Ran 8 films that contain sodium in SIESTA with PBEsol+D3(BJ). The table lists the resulting minimum direct gap and electron affinity. Note on geometry. Relaxed earlier with PBEsol, a different method.

```
crystal,crystal structure,film,minimum direct gap (eV),electron affinity (eV)
Na2HF(110),P4/mmm,9.4 Å,3.87,0.352
Rb2Na3I5(110),–,"11 Å, Rb at the surface",3.70,0.471
Na3AlGeSe(010),Ima2,6.9 Å,0.92,1.518
NaI(110),–,"11 Å, Na at the surface",3.35,2.031
NaAlO2(11-20),R-3m,4.3 Å,2.36,2.294
Na3Li2I5(110),–,"11 Å, Li at the surface",3.24,2.578
NaInTe2(101),I4/mcm,8.1 Å,1.14,3.744
NaAgO2(100),C2/m,8.4 Å,0.92,4.880
```

Trend: larger electron affinity, smaller minimum direct gap. It holds for most rows, not all. Compare Na3Li2I5(110) and Na3AlGeSe(010). Na3Li2I5(110) has the larger electron affinity, 2.578 eV against 1.518 eV. But its minimum direct gap is larger, 3.24 eV against 0.92 eV. NaAgO2(100) has the largest electron affinity in the table, 4.880 eV. Na2HF(110) has the smallest, 0.352 eV.